### Point defects in crystals that contain nickel: calculated distance to the site's neighbours and density of states near the Fermi level

The following table gives distance to the site's neighbours and density of states near the Fermi level for 13 point defects in crystals that contain nickel. The values were obtained with r2SCAN, as implemented in the unnamed code.

\begin{tabular}{lrrrr}
\hline
crystal & crystal structure & defect & mean distance to neighbours (Å) & DOS within 0.4 eV of the Fermi level (states/eV per atom) \\
\hline
NbAl5Ni2 & I4/mmm & Fe-doped, cell of 32 atoms & 2.5525 & 0.29 \\
Co2NiS4 & spinel & 12.5\% As & 2.3541 & 0.49 \\
Al6Ni3PtRu2 & P4/mmm & 8.33\% Ge & 2.7515 & 0.39 \\
ZrNi2Si2 & I4/mmm & 5.56\% Ga & 2.3359 & 0.58 \\
TiNi & P2\_1/m & 8.33\% Ag, −1.5\% biaxial strain in the (010) plane & 2.6938 & 0.78 \\
NiCu2Ag & P2\_1/m & 25\% Li & 2.5846 & 0.55 \\
AlNi & CsCl type & 6.25\% Hf & 2.5522 & 0.43 \\
Al6Ni2CuPt & P3m1 & Cd-doped, cell of 30 atoms & 2.5795 & 0.24 \\
Al3NiCuPt & R3m & Au-doped, cell of 24 atoms & 2.7892 & 0.44 \\
NiAuSn6Bi2 & C2 & 16.7\% In & 3.0625 & 0.44 \\
La3Ni2O6 & I4/mmm & F-doped, cell of 33 atoms & 2.4771 & 0.15 \\
Co2NiSi6 & P-3m1 & 16.7\% As & 2.3663 & 0.25 \\
MnZnNi6 & P4/mmm & Cu-doped, cell of 32 atoms & 2.4834 & 0.74 \\
\hline
\end{tabular}

The density of states near the Fermi level does not follow the distance to the site's neighbours in any clear way here.